**Formation energy, volume per atom, density and effective hole mass for a set of crystals of space group P3m1**

For 8 crystals of space group P3m1, the following table gives the formation energy, volume per atom, density and effective hole mass as calculated with AM05 in SIESTA.

```
crystal	formation energy (eV/atom)	volume per atom (Å³)	density (g/cm³)	hole mass (mₑ)
NaAsTeSe	-0.2518	34.403	3.67	0.210
ZnCdPbSe3	-0.4361	29.336	5.87	0.627
Zn5Hg3S8	-0.5323	21.901	5.62	0.370
BeCd3Te2Se2	-0.3074	28.788	5.48	0.229
Rb2KTaNb2O9	-2.6122	13.188	6.05	1.606
CdSn3O4	-1.0877	18.749	5.90	4.088
AlGa2AsP2	-0.4017	21.437	3.92	0.222
MgBeO2	-2.5098	9.663	2.81	1.270
```

CdSn3O4 has the largest effective hole mass in the table, 4.088 mₑ, and NaAsTeSe has the smallest, 0.210 mₑ. On the whole, the formation energy falls as the effective hole mass rises, with some exceptions. An exception is ZnCdPbSe3: its effective hole mass of 0.627 mₑ is larger than that of Zn5Hg3S8 (0.370 mₑ), while its formation energy of -0.4361 eV/atom is higher than that of Zn5Hg3S8 (-0.5323 eV/atom). Averaged over the 3 crystals that contain oxygen, the effective hole mass is 2.321 mₑ, compared with 0.332 mₑ for the rest. Not every crystal here is known to exist outside of calculations, and this kind of calculation cannot settle whether it can be made.